### A table of crystals that contain silver with their Poisson's ratio, bulk modulus and Debye temperature

The table lists 15 crystals that contain silver with their Poisson's ratio, bulk modulus and Debye temperature, calculated with MACE-MPA-0 in MACE. The formula alone fixes the mean atomic mass, so this column is not a calculated result.

```
crystal      structure  mean atomic mass (u)  Poisson's ratio  bulk modulus (GPa)  elastic Debye temperature (K)
AgPt2IrMo4        Pmm2                   134            0.326                 270                         363.75
Fe3Ni2AgPt6       C2/m                   130            0.326                 212                         323.25
AlAgRhRu         F-43m                    85            0.359                 163                         315.27
Ni3Ag             Cmmm                    71            0.316                 160                         384.09
Al5InAg6O12      P-31m                    45            0.313                 152                         467.93
Cu3AgRh2            Pm                    84            0.334                 148                         325.86
AlCoAg            P3m1                    65            0.348                 110                         308.17
CoAg3            P-6m2                    96            0.351                 100                         242.97
AgSnBO4            I-4                    43            0.390                  81                         270.78
NiAg2PtSi4          Pm                    73            0.347                  76                         248.98
CuAg2Sn             Pm                    99            0.384                  75                         181.74
Ag3PO3             R3c                    58            0.404                  72                         206.26
Ga2AgAsSe2       I-4m2                    80            0.346                  51                         208.93
NaLi4Ag3S4       P-43m                    42            0.343                  44                         258.09
Na5Li2AgO4        C2/m                    25            0.330                  40                         316.90
```

The bulk modulus and the Debye temperature tend to rise together: a higher bulk modulus usually means a higher Debye temperature. For CoAg3 and Na5Li2AgO4, the bulk modulus is 100 GPa and 40 GPa, and the Debye temperature is 242.97 K and 316.90 K. Here the crystal with the higher bulk modulus has the lower Debye temperature, against the tendency. The highest bulk modulus belongs to AgPt2IrMo4, at 270 GPa. The lowest belongs to Na5Li2AgO4, at 40 GPa.